## Crystals of two elements compared by basal-plane thermal expansion coefficient at 300 K, minimum optical phonon frequency, elastic constant C33 and mean nearest-neighbour distance

The table lists the basal-plane thermal expansion coefficient at 300 K, minimum optical phonon frequency, elastic constant C33 and mean nearest-neighbour distance of 8 crystals of two elements, calculated with PBEsol in VASP 6.6.1.

```
crystal          basal-plane thermal expansion coefficient at 300 K (×10⁻⁶/K)  min. optical phonon at Γ (cm⁻¹)  C33 (GPa)  mean nearest-neighbour distance (Å)
ZrO2 (P4_2/nmc)                                                          8.94                            117.5        312                                2.077
AgPt (P-3m1)                                                            10.77                             41.7        293                                2.768
CdPt (WC type)                                                          16.09                             83.6        285                                2.837
AlCl3 (R-3c)                                                            20.28                            116.8        109                                2.334
NaSn (P4/mmm)                                                           30.81                            113.4         59                                3.185
NbN (I4_1md)                                                             4.24                            222.9        642                                2.205
NiIr3 (P-6m2)                                                            5.72                             84.6        550                                2.596
TaN (WC type)                                                            4.22                            532.0        859                                2.218
```

The basal-plane thermal expansion coefficient at 300 K ranges from 4.22 ×10⁻⁶/K for TaN to 30.81 ×10⁻⁶/K for NaSn. Sorting the table by basal-plane thermal expansion coefficient at 300 K and by elastic constant C33 gives two sequences of crystals that are exact mirror images.